# Young's modulus and bulk modulus of crystals of space group C2/m

For 17 crystals of space group C2/m, the table gives Young's modulus and bulk modulus. The values come from PET-MAD-S 1.6 calculations run in UPET.

```
crystal     Young's modulus (GPa)  bulk modulus (GPa)
TaMoN2                      421.9              276.46
HfTi2C3                     419.3              225.94
Hf3C2N                      406.2              222.86
Zr4Hf3N7                    329.5              215.05
ScAl2In3N6                  322.5              217.39
Y2ScInN4                    259.8              168.13
Y5InN6                      251.6              156.07
Ti6Al5Ga                    178.5              113.67
ScBP2                       166.6              104.22
Ti3Mo5                      159.3              165.10
Mg2CdC3N6                    99.9               96.05
Sr3CdF8                      76.3               80.86
Ge3C                         61.9               67.66
CuSbS2                       44.1               66.86
Na6LiAuS4                    38.7               29.66
NaAg4I5                      29.2               30.29
SrTl2PbI6                    17.3               15.85
```

At the top of the range in bulk modulus stands TaMoN2 with 276.46 GPa. At the bottom stands SrTl2PbI6 with 15.85 GPa. On the whole, bulk modulus follows Young's modulus: where the Young's modulus is higher, the bulk modulus tends to be higher. The trend does not hold for Ti6Al5Ga and Ti3Mo5. Although the Young's modulus of Ti6Al5Ga is higher (178.5 GPa versus 159.3 GPa), its bulk modulus is lower (113.67 GPa versus 165.10 GPa). The mean bulk modulus is 221.28 GPa among the 3 crystals that contain hafnium and 113.45 GPa among the others.